The minimum direct gaps shown here for 12 crystals of space group R-3m were not measured but calculated, with r2SCAN as implemented in VASP 6.6.1. The calculations used structures that had previously been relaxed with LDA. Unlike the other columns, the mean atomic mass was derived from the formula of each crystal rather than calculated. Whether all of these crystals could be prepared was not shown by the calculations, and several existed only in theory.

<table>
<tr><th>crystal</th><th>mean atomic mass (u)</th><th>minimum direct gap (eV)</th></tr>
<tr><td>K2CdSe2O6</td><td>40.41</td><td>4.6</td></tr>
<tr><td>Cs2CdSe2O6</td><td>57.47</td><td>4.8</td></tr>
<tr><td>Rb2CdSe2O6</td><td>48.84</td><td>4.7</td></tr>
<tr><td>SiSn3S8</td><td>53.39</td><td>1.3</td></tr>
<tr><td>Y2Sc3N5</td><td>38.27</td><td>1.0</td></tr>
<tr><td>NaLuS2</td><td>65.52</td><td>3.7</td></tr>
<tr><td>Ba2PCl</td><td>85.27</td><td>1.2</td></tr>
<tr><td>GeC</td><td>42.32</td><td>2.1</td></tr>
<tr><td>InAlN2</td><td>42.45</td><td>3.1</td></tr>
<tr><td>ScAlN2</td><td>24.99</td><td>3.0</td></tr>
<tr><td>SiC</td><td>20.05</td><td>2.1</td></tr>
<tr><td>ScInN2</td><td>46.95</td><td>3.3</td></tr>
</table>

Among these crystals, Y2Sc3N5 had the smallest minimum direct gap (1.0 eV) and Cs2CdSe2O6 the largest (4.8 eV). Ordering the crystals by minimum direct gap did not bring their mean atomic mass into any evident pattern.